## Calculated maximum zone-centre phonon frequency without LO shift and lattice parameter a for crystals of space group P3m1 that contain sulfur

Listed below are 11 crystals of space group P3m1 that contain sulfur together with their maximum zone-centre phonon frequency without LO shift and lattice parameter a. The values come from LDA calculations performed in CP2K.

| crystal | max. phonon at Γ, no LO shift (cm⁻¹) | a (Å) |
|---|---|---|
| Sn3SeS5 | 348 | 3.665 |
| Ti2SeS3 | 402 | 3.344 |
| Mo2TeSeS2 | 438 | 3.253 |
| ZnPb2SeS2 | 246 | 3.927 |
| Zn4TeSeS2 | 341 | 3.924 |
| Cd4TeSeS2 | 291 | 4.252 |
| Zn2CdHgS4 | 347 | 3.902 |
| Hg4TeSeS2 | 265 | 4.270 |
| Zn2SeS | 317 | 3.843 |
| Cd2SeS | 270 | 4.183 |
| Al4Te2SeS | 454 | 3.835 |

A higher maximum zone-centre phonon frequency without LO shift usually goes with a smaller lattice parameter a in this table. One departure concerns Cd4TeSeS2 and ZnPb2SeS2. The maximum zone-centre phonon frequency without LO shift is 291 cm⁻¹ for Cd4TeSeS2 and 246 cm⁻¹ for ZnPb2SeS2, while the lattice parameter a is 4.252 Å and 3.927 Å respectively, so the lattice parameter a of Cd4TeSeS2 is larger despite the higher maximum zone-centre phonon frequency without LO shift.